## Table of shear modulus and band gap for crystals of space group P6_3/mmc

For 10 crystals of space group P6_3/mmc, the shear modulus and band gap were calculated with PBEsol, using VASP 6.6.1. The table collects the results.

| crystal | shear modulus (GPa) | band gap (eV) |
|---|---|---|
| CaAuAs | 33.43 | 0.0 |
| Nb2SN | 37.02 | 0.0 |
| ScAl3C3 | 141.47 | 0.0 |
| CaCd2 | 29.87 | 0.0 |
| Ti3GaN2 | 130.89 | 0.0 |
| KZnAs | 24.96 | 0.4 |
| BaLiSb | 25.07 | 0.6 |
| KBeSb | 24.64 | 0.7 |
| KLiTe | 14.05 | 2.4 |
| SrIF | 22.80 | 3.6 |

The band gap and the shear modulus tend to move in opposite directions: a larger band gap usually comes with a lower shear modulus. Compare BaLiSb with KZnAs: a larger band gap for BaLiSb (0.6 eV against 0.4 eV) comes with a higher shear modulus (25.07 GPa against 24.96 GPa). Band gaps calculated with PBEsol are usually smaller than measured ones.